Values of shear modulus, bulk modulus and density for crystals of space group Cmmm that contain copper

For 9 crystals of space group Cmmm that contain copper, the table gives the shear modulus, bulk modulus and density, all calculated in MACE 0.3.16 at the MACE-MPA-0 level.

```
crystal,shear modulus (GPa),bulk modulus (GPa),density (g/cm³)
Na6CuAuO4,15.33,37.76,3.57
CaZn4Cu,33.92,61.36,5.85
In3Ni2Cu,41.88,86.57,8.04
Al8CoCuRh2,61.83,125.19,4.64
NiCu7,50.64,136.44,8.81
CoCuO4,31.51,153.66,5.43
Al6Ni5Cu,64.49,164.51,5.92
Co3Cu,91.00,196.67,8.93
Co2NiCu,92.87,200.16,8.90
```

Co3Cu comes out on top for density with 8.93 g/cm³, while Na6CuAuO4 sits at the bottom with 3.57 g/cm³. Crystals with a higher shear modulus tend to have a higher density as well. Compare Al8CoCuRh2 with CaZn4Cu. Although the shear modulus of Al8CoCuRh2 is higher (61.83 GPa against 33.92 GPa), its density is lower, at 4.64 g/cm³ against 5.85 g/cm³. The 4 crystals that contain nickel have a mean density of 7.92 g/cm³, the others one of 5.68 g/cm³.